**Volume per atom and minimum direct gap of crystals that contain thallium**

For 9 crystals that contain thallium, the table gives the volume per atom and minimum direct gap. These are calculated values, obtained with PBE in VASP 6.6.1. The mean atomic mass is fixed by the composition, so it is given here without any calculation.

```
crystal             volume per atom (Å³)  minimum direct gap (eV)  mean atomic mass (u)
ZnAlTlO4 (R3m)                     12.22                      0.9                 51.53
GaTlF4 (I-4m2)                     18.89                      4.6                 58.35
Tl6SbAsO6 (Cm)                     23.25                      1.3                108.50
Tl6SbPO6 (Cm)                      25.05                      0.9                105.36
Tl3BrF2 (P-6m2)                    27.10                      2.1                121.84
TlBiSe2 (R-3m)                     30.79                      0.2                142.83
TlAgI2 (P4/mmm)                    33.31                      1.5                141.51
Tl2CdGeTe4 (I-42m)                 33.49                      0.5                138.03
TiTl2CdTe4 (I-42m)                 33.57                      1.1                134.93
```

The volume per atom is largest for TiTl2CdTe4, at 33.57 Å³, and smallest for ZnAlTlO4, at 12.22 Å³. In most of the table, the volume per atom grows with the mean atomic mass, so that a higher mean atomic mass tends to come with a larger volume per atom. One exception: TlBiSe2 has a higher mean atomic mass than TiTl2CdTe4 (142.83 u against 134.93 u), while its volume per atom is smaller (30.79 Å³ against 33.57 Å³). The mean volume per atom is 20.17 Å³ for the 3 crystals that contain oxygen and 29.53 Å³ for all the others.